The table lists band gap, lattice parameter a and density for 8 crystals of space group Fm-3m that contain selenium, all calculated at the PBE level with VASP.

| crystal | band gap (eV) | a (Å) | density (g/cm³) |
|---|---|---|---|
| Cs2SeBr6 | 1.916 | 11.13 | 4.0 |
| Rb2SeBr6 | 1.766 | 10.86 | 3.8 |
| K2SeBr6 | 1.668 | 10.69 | 3.5 |
| Ag2SeBr6 | 0.944 | 10.22 | 4.8 |
| MnNi6Se8 | 0.000 | 10.00 | 6.9 |
| Sr2CuWSe6 | 0.000 | 10.04 | 5.9 |
| Sr2MgReSe6 | 0.000 | 10.13 | 5.5 |
| CrMoSe6 | 0.000 | 9.75 | 4.5 |

Series with one element replaced by the next heavier one in its group: K2SeBr6 1.668 eV, Rb2SeBr6 1.766 eV, Cs2SeBr6 1.916 eV. The band gap increases at each step. A larger lattice parameter a tends to come with a larger band gap in this set.

Measured band gaps are usually larger than those from PBE.